**A table of change in volume per atom and distance to the site's neighbours for mercury-doped crystals that contain tin**

We calculated the change in volume per atom and distance to the site's neighbours of 7 mercury-doped crystals that contain tin with PBEsol, using the unnamed plane-wave code. The results are shown in the table below.

```
crystal	crystal structure	defect	change in volume (%)	mean distance to neighbours (Å)
CdAg2SnSeS3	Cm	Hg-doped, cell of 32 atoms	1.464	2.5836
Zn2Sn2SbAs3	C2	Hg-doped, cell of 32 atoms	1.457	2.6425
GaCu6Sn	P-6m2	Hg-doped, cell of 48 atoms	0.875	2.7214
Ga4SnSb2Te	I-42m	Hg-doped, cell of 32 atoms	0.609	2.7688
AlAgSnTe4	I-4	Hg-doped, cell of 35 atoms	-0.700	2.8246
InAg6Sn	P4/mmm	Hg-doped, cell of 32 atoms	-0.122	2.9370
CdAg5Sn2	Pmm2	Hg-doped, cell of 32 atoms	0.238	3.0246
```

The distance to the site's neighbours spans a range from 2.5836 Å for Hg-doped CdAg2SnSeS3 up to 3.0246 Å for Hg-doped CdAg5Sn2. These are the smallest and largest values in the table. Comparing any two crystals in the table, the one with the larger distance to the site's neighbours will usually have the smaller change in volume per atom. This is a general pattern rather than a rule without exceptions. One exception is given by Hg-doped CdAg5Sn2 and Hg-doped AlAgSnTe4, with values of distance to the site's neighbours of 3.0246 Å and 2.8246 Å and values of change in volume per atom of 0.238 % and −0.700 %. Here the crystal with the larger distance to the site's neighbours, Hg-doped CdAg5Sn2, has the larger change in volume per atom. On average, the distance to the site's neighbours is 2.8424 Å for the 4 crystals that contain silver and 2.7109 Å for all the others.